### Fermi velocities across a set of crystals of space group R-3m

We calculated the Fermi velocities of 12 crystals of space group R-3m with LDA, using FLEUR. The results are shown in the table below. The atomic positions and cell shapes come from an earlier relaxation with r2SCAN+D3(BJ). The mean atomic mass is given for reference. It follows from the formula and is not something the calculations produce.

```
crystal,mean atomic mass (u),mean Fermi velocity (×10⁵ m/s)
HfTe2,144.6,4.6
TaSe2,113.0,4.8
Ba2P,101.9,2.9
Ba2C,95.6,1.6
TaS2,81.7,5.0
GeSe2,76.9,3.5
Sr2N,63.1,4.6
YCl,62.2,0.9
NbS2,52.3,4.3
CuS2,42.6,5.4
TiS2,37.3,2.9
Ca2P,37.0,2.8
```

If we compare the mean atomic mass with the Fermi velocity, no clear pattern appears. Knowing one of them here does not tell us much about the other. For Sr2N the mean atomic mass is 63.1 u, and for YCl it is 62.2 u, which is very close. The Fermi velocity of the two is not close at all: 4.6 ×10⁵ m/s compared with 0.9 ×10⁵ m/s.